**Table of minimum direct gap and density for crystals that contain indium**

Listed here are the minimum direct gap and density of 15 crystals that contain indium. All values were obtained from PBEsol calculations run in GPAW.

```json
[
  {"crystal": "Cs2InAgCl6", "structure": "Fm-3m", "minimum direct gap (eV)": 0.784, "density (g/cm³)": 4.172},
  {"crystal": "Al2InBiP2", "structure": "Cm", "minimum direct gap (eV)": 0.481, "density (g/cm³)": 4.819},
  {"crystal": "Ga5InAs6", "structure": "P31m", "minimum direct gap (eV)": 0.169, "density (g/cm³)": 5.310},
  {"crystal": "InBr", "structure": "Cmcm", "minimum direct gap (eV)": 0.888, "density (g/cm³)": 5.389},
  {"crystal": "LaInTeS", "structure": "R3m", "minimum direct gap (eV)": 1.460, "density (g/cm³)": 5.478},
  {"crystal": "AlInSe3", "structure": "R3c", "minimum direct gap (eV)": 0.363, "density (g/cm³)": 5.559},
  {"crystal": "Sc5In2N7", "structure": "C2/m", "minimum direct gap (eV)": 0.827, "density (g/cm³)": 5.686},
  {"crystal": "ScAlInN3", "structure": "Imm2", "minimum direct gap (eV)": 2.087, "density (g/cm³)": 5.893},
  {"crystal": "AlIn2N3", "structure": "I-4m2", "minimum direct gap (eV)": 0.484, "density (g/cm³)": 6.071},
  {"crystal": "AlInCdO4", "structure": "R3m", "minimum direct gap (eV)": 1.096, "density (g/cm³)": 6.169},
  {"crystal": "InTlS2", "structure": "I4/mcm", "minimum direct gap (eV)": 0.579, "density (g/cm³)": 6.470},
  {"crystal": "ScInN2", "structure": "Pmmn", "minimum direct gap (eV)": 1.941, "density (g/cm³)": 6.595},
  {"crystal": "Hf2In2O7", "structure": "C2/m", "minimum direct gap (eV)": 2.636, "density (g/cm³)": 7.028},
  {"crystal": "In2O3", "structure": "P3_121", "minimum direct gap (eV)": 0.450, "density (g/cm³)": 7.576},
  {"crystal": "GaInN2", "structure": "R-3m", "minimum direct gap (eV)": 0.629, "density (g/cm³)": 8.026}
]
```

- In terms of density, GaInN2 comes out on top with 8.026 g/cm³, and Cs2InAgCl6 at the bottom with 4.172 g/cm³.
- No clear relation between density and minimum direct gap is seen in this table.
- The 3 crystals that contain oxygen have a mean density of 6.924 g/cm³. For the remaining crystals it is 5.789 g/cm³.
- Similar density does not mean similar minimum direct gap here: InTlS2 and ScInN2 are at 6.470 g/cm³ and 6.595 g/cm³ in density, but at 0.579 eV and 1.941 eV in minimum direct gap.

Calculations of this kind do not show whether all of these crystals can actually be made, and some of them exist only on paper.